This entry collects the substitution energy and change in volume per atom of 9 point defects in crystals that contain tin. The values are results of PET-OMAD-S calculations performed with UPET 0.3.1.

| crystal | crystal structure | defect | substitution energy (eV) | change in volume (%) |
|---|---|---|---|---|
| IrSnSe | P2_1/c | P-doped, cell of 36 atoms | 0.3 | -1.5 |
| GeSn2C | R3m | Nb-doped, cell of 28 atoms | 0.1 | -1.5 |
| CdSnS3 | R32 | Sb-doped, cell of 40 atoms | 0.6 | 1.2 |
| Au5Sn | R32 | Rh-doped, cell of 24 atoms | 0.9 | -2.2 |
| Cu2ZnSnS4 | I-4 | Au-doped, cell of 32 atoms | 1.9 | 0.7 |
| SnPb3Te3Se | P4/mmm | P-doped, cell of 32 atoms | 1.3 | -1.0 |
| Cd2SnSeS2 | I4mm | Ga-doped, cell of 30 atoms | 0.0 | -1.7 |
| Sn2TeS | R-3m | P-doped, cell of 28 atoms | 0.9 | -1.0 |
| MgSnAs2 | R3m | Cu-doped, cell of 28 atoms | 1.4 | -2.3 |

Of the crystals in the table, Au-doped Cu2ZnSnS4 has the highest substitution energy, at 1.9 eV, and Ga-doped Cd2SnSeS2 the lowest, at 0.0 eV. For the crystals listed, knowledge of the substitution energy gives little indication of the change in volume per atom.